For 10 indium vacancies in crystals that contain oxygen, the maximum atomic spin moment, maximum gap near the Fermi level and defect formation energy were calculated with PBE in Quantum ESPRESSO, and the results are collected in the table.

| crystal | crystal structure | defect | max. spin moment of an atom (μB) | max. gap near the Fermi level (eV) | defect formation energy (eV) |
|---|---|---|---|---|---|
| GaInCu2O4 | P-3m1 | In vacancy, cell of 31 atoms | 0.22 | 0.32 | 5.216 |
| AlIn3O6 | R3 | In vacancy (site 2 of 3), cell of 39 atoms | 0.41 | 1.48 | 7.378 |
| ZnIn2O4 | spinel | In vacancy, cell of 27 atoms | 0.40 | 0.88 | 7.719 |
| GaInCdO4 | Imma | In vacancy, cell of 27 atoms | 0.38 | 0.89 | 8.008 |
| GaIn3O6 | R3 | In vacancy (site 3 of 3), cell of 39 atoms | 0.46 | 0.85 | 8.064 |
| ScInCdO4 | R3m | In vacancy, cell of 27 atoms | 0.47 | 1.36 | 8.105 |
| YGaIn2O6 | R3 | In vacancy (site 1 of 2), cell of 39 atoms | 0.45 | 1.68 | 8.136 |
| AlInO3 | P6_3/mmc | In vacancy, cell of 29 atoms | 0.28 | 2.14 | 8.259 |
| AlGaIn2O6 | P-6m2 | In vacancy, cell of 29 atoms | 0.30 | 1.72 | 8.384 |
| GaInO3 | P6_3/mmc | In vacancy, cell of 29 atoms | 0.31 | 1.40 | 8.599 |

The maximum gap near the Fermi level ranges from 0.32 eV for the In vacancy in GaInCu2O4 to 2.14 eV for the In vacancy in AlInO3. On the whole, the defect formation energy and the maximum gap near the Fermi level rise together: where the defect formation energy is higher, the maximum gap near the Fermi level is mostly larger too. The trend does not hold everywhere. Compared with the In vacancy in AlIn3O6, the In vacancy in GaIn3O6 has a higher defect formation energy (8.064 eV against 7.378 eV), but its maximum gap near the Fermi level is smaller (0.85 eV against 1.48 eV). The energies assume neutral defects and take the pure elements as the source and sink of the exchanged atoms.